The values below were calculated, not measured. They cover bulk modulus, longitudinal speed of sound and elastic constant C44 for 6 crystals that contain mercury and were obtained with SG4 in VASP. It remains open from these calculations whether all the crystals can be made. Several are only hypothetical.

| crystal | structure | bulk modulus (GPa) | longitudinal speed of sound (km/s) | C44 (GPa) |
|---|---|---|---|---|
| GaHgSbSe | R3m | 51 | 3.428 | 20.01 |
| GaHgSbTe | R3m | 46 | 3.266 | 18.82 |
| HgS | zinc blende | 59 | 3.253 | 24.14 |
| GaAgHg2Te4 | I-42m | 45 | 3.043 | 21.49 |
| HgSe | zinc blende | 51 | 2.948 | 21.85 |
| Hg3PbTe4 | P-43m | 36 | 2.402 | 3.96 |

Of the crystals listed, HgS had the highest bulk modulus, 59 GPa, and Hg3PbTe4 the lowest bulk modulus, 36 GPa. On the whole, a higher elastic constant C44 went with a higher bulk modulus in this table.

GaAgHg2Te4 and GaHgSbSe did not fit the tendency. GaAgHg2Te4 had the higher elastic constant C44, 21.49 GPa against 20.01 GPa, and still the lower bulk modulus, 45 GPa against 51 GPa. Averaged over the 3 crystals that contain tellurium, the bulk modulus was 42 GPa. For the rest it was 54 GPa.